## Crystals of space group Fm-3m: lattice parameter a and Fermi velocity

Calculations with LDA in VASP gave the lattice parameter a and Fermi velocity of the 10 crystals of space group Fm-3m in this table. The mean atomic mass is not a calculated result. It follows from the formula.

| crystal | a (Å) | mean Fermi velocity (×10⁵ m/s) | mean atomic mass (u) |
|---|---|---|---|
| Li3Mg | 6.711 | 7.3 | 11.28 |
| Ti3Al | 6.302 | 1.9 | 42.65 |
| Cu3Sb | 6.075 | 6.6 | 78.10 |
| AlRu3 | 5.974 | 1.8 | 82.55 |
| Ge3Sn | 6.854 | 12.2 | 84.15 |
| Nb3Mo | 6.414 | 6.1 | 93.67 |
| Nb3W | 6.428 | 6.2 | 115.64 |
| AlW3 | 6.233 | 4.9 | 144.63 |
| CoW3 | 6.110 | 2.5 | 152.61 |
| TaW3 | 6.330 | 8.1 | 183.12 |

As a tendency, the Fermi velocity is higher where the lattice parameter a is larger. An exception: Ti3Al has a larger lattice parameter a than Cu3Sb (6.302 Å against 6.075 Å), and still its Fermi velocity of 1.9 ×10⁵ m/s is lower than that of Cu3Sb, 6.6 ×10⁵ m/s. Another exception follows from Nb3W and TaW3. Although Nb3W has a larger lattice parameter a (6.428 Å, against 6.330 Å for TaW3), its Fermi velocity is lower: 6.2 ×10⁵ m/s against 8.1 ×10⁵ m/s. Of these, Ge3Sn has the highest Fermi velocity (12.2 ×10⁵ m/s) and AlRu3 the lowest Fermi velocity (1.8 ×10⁵ m/s). Compare Ti3Al (lattice parameter a 6.302 Å, Fermi velocity 1.9 ×10⁵ m/s) with TaW3 (lattice parameter a 6.330 Å, Fermi velocity 8.1 ×10⁵ m/s): close in lattice parameter a, clearly apart in Fermi velocity. For the 3 crystals that contain aluminium, the mean Fermi velocity is 2.9 ×10⁵ m/s. For the rest it is 7.0 ×10⁵ m/s.